# Results for germanium vacancies in crystals that contain germanium: defect formation energy and outward shift of the neighbours

The table lists the defect formation energy and outward shift of the neighbours of 16 germanium vacancies in crystals that contain germanium, calculated with PBE in GPAW.

```
crystal,crystal structure,defect,defect formation energy (eV),mean outward shift of neighbours (Å)
Si2Ge,Cm,"Ge vacancy (site 1 of 4), cell of 35 atoms",3.019,-0.192
WGe2,I4/mmm,"Ge vacancy, cell of 26 atoms",1.330,-0.037
Si7Ge3,C2,"Ge vacancy (site 2 of 2), cell of 39 atoms",3.536,-0.365
FeGe,P6/mmm,"Ge vacancy (site 2 of 2), cell of 35 atoms",1.720,0.011
Mg2GeSnO6,R3,"Ge vacancy, cell of 39 atoms",10.796,0.243
Si13Ge3,Cm,"Ge vacancy (site 3 of 3), cell of 31 atoms",3.449,-0.246
SiGe3,C2/m,"Ge vacancy (site 6 of 6), cell of 31 atoms",2.472,-0.177
SiGe5,Imm2,"Ge vacancy (next to 2 Ge and 2 Si), cell of 29 atoms",2.982,-0.270
Ge7Sn,I-42m,"Ge vacancy (site 3 of 3), cell of 31 atoms",2.187,-0.434
Si3Ge2Sn,Imm2,"Ge vacancy (next to 2 Ge and 2 Sn), cell of 29 atoms",1.471,-0.355
SiGe,Amm2,"Ge vacancy (next to 2 Ge and 2 Si), −1.2% biaxial strain in the (100) plane, cell of 31 atoms",2.784,-0.261
Si3Ge5,P-42m,"Ge vacancy (next to 1 Ge and 3 Si), −1% biaxial strain in the (001) plane, cell of 31 atoms",3.098,-0.363
Ge2Sn,P3m1,"Ge vacancy (next to 1 Ge and 3 Sn), cell of 23 atoms",1.562,-0.258
Si5Ge7,Cm,"Ge vacancy (site 7 of 7), cell of 35 atoms",3.269,-0.255
SiGe7,P-42m,"Ge vacancy (site 1 of 3), −1.5% biaxial strain in the (001) plane, cell of 31 atoms",2.407,-0.375
Ge,P4_32_12,"Ge vacancy (site 1 of 2), cell of 23 atoms",1.884,0.256
```

At the ends of the range of the defect formation energy stand the Ge vacancy in Mg2GeSnO6 (10.796 eV) and the Ge vacancy in WGe2 (1.330 eV). No clear relation between the outward shift of the neighbours and the defect formation energy is found in this table. The defects are neutral, and their energies are given for atoms exchanged with the pure elements.